For 13 crystals that contain niobium, density, formation energy and mean nearest-neighbour distance were calculated with r2SCAN using VASP and are tabulated below. The formula alone gives the mean atomic mass. It is not a calculated result.

```
crystal	structure	density (g/cm³)	formation energy (eV/atom)	mean nearest-neighbour distance (Å)	mean atomic mass (u)
NbSiO4	I4_1md	5.259	-2.704	1.798	30.8
CaNbVO6	P-1	3.974	-2.996	1.841	31.1
TaNbO5	P1	6.518	-2.971	1.926	50.6
LaNbO4	C2/c	5.877	-3.491	1.974	49.3
TaNb2WO8	Cmm2	8.046	-2.618	2.002	56.5
Nb2WO6	P4_2/mnm	7.437	-2.525	2.004	51.7
NaNbO3	P4/mbm	4.588	-2.785	2.083	32.8
TaNbVN3	Amm2	10.015	-1.319	2.159	61.1
BaNaHfNbO6	F-43m	6.523	-3.256	2.177	52.8
Rb2TaNbO6	P4/mmm	6.736	-2.736	2.191	54.1
Nb3WC2N2	Pm	9.775	-0.777	2.199	64.3
NbAl3Mo4	P4/mmm	7.356	-0.080	2.635	69.7
Nb6InSn	Pm-3	8.802	-0.134	2.704	98.9
```

Where the mean atomic mass is higher, the density is mostly higher as well. Compared with Nb2WO6, Rb2TaNbO6 has the higher mean atomic mass (54.1 u against 51.7 u), yet its density of 6.736 g/cm³ is lower than the 7.437 g/cm³ of Nb2WO6. More room per atom makes Rb2TaNbO6 less dense than Nb2WO6, although its atoms are heavier. The volumes per atom are 13.331 Å³ and 11.552 Å³. The mean density is 6.106 g/cm³ among the 9 crystals that contain oxygen and 8.987 g/cm³ among the others. The density ranges from 3.974 g/cm³ for CaNbVO6 to 10.015 g/cm³ for TaNbVN3.